## Crystals that contain titanium: elastic constant C44 and elastic constant C33

For 12 crystals that contain titanium we calculated the elastic constant C44 and elastic constant C33 with PBE+D3(BJ) in VASP 6.6.1. The values are set out in the following table. Mean atomic mass is included for reference. It is set by the formula and is not a calculated quantity.

```
crystal          C44 (GPa)  mean atomic mass (u)  C33 (GPa)
Ti2Te3Se (P3m1)       7.97                  92.9      46.57
TiTaSe4 (P-6m2)      20.09                  90.8      63.54
TiSnSe4 (P-3m1)      10.83                  80.4      40.27
TiSnSe4 (P3m1)        8.03                  80.4      35.61
TiPI (P3m1)          18.00                  68.6      57.12
TiSnSeS3 (P3m1)      12.56                  57.0      38.73
TiPBr (P3m1)         13.91                  52.9      51.58
TiAsCl (P3m1)        13.41                  52.7      46.72
TiSnS4 (P3m1)         8.15                  49.1      39.94
TiMoS4 (P-6m2)       11.75                  45.3      61.14
ZrTiS4 (P-3m1)       15.95                  44.6      50.92
ZrTi2S6 (P-3m1)      16.80                  42.1      53.31
```

On the whole, crystals with a higher elastic constant C33 also have a higher elastic constant C44. This does not hold for every pair. TiMoS4 has the higher elastic constant C33 (61.14 GPa against 50.92 GPa for ZrTiS4), yet its elastic constant C44 is lower: 11.75 GPa against 15.95 GPa. The elastic constant C44 ranges from 7.97 GPa for Ti2Te3Se to 20.09 GPa for TiTaSe4. The 4 crystals that contain tin have a mean elastic constant C44 of 9.89 GPa, against 14.73 GPa for the remainder.